Density of states near the Fermi level, work function and net spin moment per atom of films with (001) faces

Table of density of states near the Fermi level, work function and net spin moment per atom for 18 films with (001) faces. The calculations were done in SIESTA 5.4.2 with PBEsol. Structures come from an earlier relaxation with PBE.

| crystal | crystal structure | film | DOS within 0.2 eV of the Fermi level (states/eV per atom) | work function (eV) | net moment per atom (μB) |
|---|---|---|---|---|---|
| MnSi(001) | P2_13 | 4.5 Å | 0.647 | 4.311 | 1.1 |
| Ti3Al2Cu(001) | P2/m | 6.8 Å | 1.357 | 4.218 | 0.0 |
| Fe2N(001) | Pbcn | 4.7 Å | 1.061 | 3.694 | 1.2 |
| CoNiPt(001) | – | 13 Å, Pt at the surface | 1.275 | 4.968 | 1.0 |
| Ni(001) | fcc | 8.8 Å | 1.775 | 4.827 | 0.7 |
| Fe2CuAuBi2(001) | P-4m2 | 15.2 Å | 1.050 | 3.796 | 0.9 |
| MnCu5(001) | P2/m | 12.7 Å | 0.438 | 4.755 | 0.6 |
| CoSe2(001) | Pa-3 | 8.8 Å | 0.522 | 4.723 | 0.1 |
| Co2Ni2AuPt(001) | – | 13 Å, Au at the surface | 1.311 | 4.937 | 0.9 |
| Fe(001) | bcc | 4.3 Å | 1.220 | 3.376 | 2.8 |
| AlCo2Cu2(001) | I4/mmm | 14.6 Å | 1.163 | 4.422 | 0.3 |
| Cr3Se4(001) | C2/m | 11.4 Å | 0.402 | 4.820 | 1.4 |
| Mn3Ni2O5(001) | – | 11 Å, Ni at the surface | 0.775 | 4.349 | 1.6 |
| MnGe(001) | P2_13 | 4.8 Å | 0.704 | 4.592 | 1.4 |
| FeB(001) | Pnma | 8.0 Å | 0.642 | 4.676 | 0.9 |
| CrMoSiGe(001) | P2_1 | 14.5 Å | 0.655 | 4.133 | 0.3 |
| FeGe(001) | P2_13 | 7.0 Å | 0.801 | 4.376 | 0.9 |
| Ni3Pd2(001) | Immm | 13.5 Å | 1.792 | 4.586 | 0.6 |

Density of states near the Fermi level and net spin moment per atom look unrelated in this set, at least as far as we can tell from the table.